**Chlorine-doped crystals that contain sulfur: distance to the site's neighbours and substitution energy**

This table holds calculated distance to the site's neighbours and substitution energy for 7 chlorine-doped crystals that contain sulfur. The method is rev-vdW-DF2, and the program is VASP.

| crystal | crystal structure | defect | mean distance to neighbours (Å) | substitution energy (eV) |
|---|---|---|---|---|
| Sn3Se4S2 | P-3m1 | Cl-doped, cell of 36 atoms | 2.8065 | -0.969 |
| WSeS | P-6m2 | Cl-doped, cell of 24 atoms | 2.5528 | 1.574 |
| PdPtSe3S | P2_1 | Cl-doped, cell of 24 atoms | 2.6167 | 0.362 |
| PtSeS | P3m1 | Cl-doped, cell of 36 atoms | 2.5700 | 0.225 |
| WMoTe2S2 | P-6m2 | Cl-doped, cell of 24 atoms | 2.5526 | 0.876 |
| W2SeS3 | P3m1 | Cl-doped, cell of 24 atoms | 2.5194 | 0.777 |
| Pt4Se5S3 | P3m1 | Cl-doped, cell of 36 atoms | 2.5912 | 0.515 |

The substitution energy ranges from -0.969 eV for Cl-doped Sn3Se4S2 up to 1.574 eV for Cl-doped WSeS. Crystals with a larger distance to the site's neighbours mostly have a lower substitution energy. Cl-doped WSeS and Cl-doped W2SeS3 go against this. Cl-doped WSeS has the larger distance to the site's neighbours, 2.5528 Å to 2.5194 Å, while its substitution energy of 1.574 eV is higher than the 0.777 eV of Cl-doped W2SeS3. Of the crystals here, 3 contain tungsten. The substitution energy averages 1.076 eV among them and 0.033 eV among the rest. All defects here are neutral. Their energies assume atoms are exchanged with the pure elements.